**Calculated density, maximum zone-centre phonon frequency without LO shift and mean nearest-neighbour distance for crystals that contain strontium**

For 19 crystals that contain strontium, we calculated the density, maximum zone-centre phonon frequency without LO shift and mean nearest-neighbour distance with PET-MAD-S 1.6, using UPET. The results are given below. Unlike the other columns, the mean atomic mass is derived from the formula rather than calculated.

| crystal | structure | density (g/cm³) | max. phonon at Γ, no LO shift (cm⁻¹) | mean nearest-neighbour distance (Å) | mean atomic mass (u) |
|---|---|---|---|---|---|
| SrCaH4 | Pmc2_1 | 2.7 | 1140.96 | 2.350 | 22 |
| SrMgS2 | R-3m | 3.3 | 286.78 | 2.755 | 44 |
| Sr2WMoO8 | I-4 | 5.5 | 911.98 | 1.913 | 49 |
| Sr2PH | P4/mmm | 3.4 | 875.13 | 2.671 | 52 |
| Sr2NCl | R-3m | 4.0 | 393.28 | 2.749 | 56 |
| BaSrSi4 | P2/m | 3.8 | 409.50 | 2.685 | 56 |
| SrW6O18 | P6/mmm | 6.8 | 927.92 | 1.928 | 59 |
| SrPbF4 | P4/mmm | 6.1 | 334.39 | 2.527 | 62 |
| Sr3Bi2O8 | R-3m | 6.1 | 720.17 | 2.088 | 62 |
| SrAgHSe | P4/nmm | 5.7 | 894.30 | 2.645 | 69 |
| SrMgBr4 | P4/mmm | 4.0 | 189.07 | 3.027 | 72 |
| SrInN | P4_2/mmc | 5.6 | 559.55 | 2.338 | 72 |
| SrHfRu4Si4 | C2/m | 8.0 | 417.03 | 2.476 | 78 |
| BaSrGe6 | Fm-3m | 5.9 | 175.51 | 3.211 | 83 |
| SrAg4TeC | R3m | 7.5 | 400.44 | 2.627 | 94 |
| SrSbBr | Fdd2 | 4.5 | 125.58 | 3.039 | 96 |
| SrPd2SbAs | I4mm | 7.6 | 176.73 | 2.749 | 99 |
| SrPtSb | P-6m2 | 8.3 | 178.09 | 2.901 | 135 |
| SrHfBi2Sb2 | Aem2 | 8.5 | 154.51 | 3.068 | 155 |

SrCaH4 has the highest maximum zone-centre phonon frequency without LO shift in the table, and SrSbBr has the lowest maximum zone-centre phonon frequency without LO shift. A higher maximum zone-centre phonon frequency without LO shift is, in most cases, accompanied by a smaller mean nearest-neighbour distance. Sr2PH departs from this trend. Its maximum zone-centre phonon frequency without LO shift is higher than that of SrPbF4 (875.13 cm⁻¹ against 334.39 cm⁻¹), yet its mean nearest-neighbour distance is larger (2.671 Å against 2.527 Å). Sr2WMoO8 and SrAgHSe are close in maximum zone-centre phonon frequency without LO shift (911.98 cm⁻¹ versus 894.30 cm⁻¹) but differ clearly in mean nearest-neighbour distance (1.913 Å versus 2.645 Å). The 3 crystals that contain hydrogen have a mean maximum zone-centre phonon frequency without LO shift of 970.13 cm⁻¹, compared with 397.53 cm⁻¹ for the others.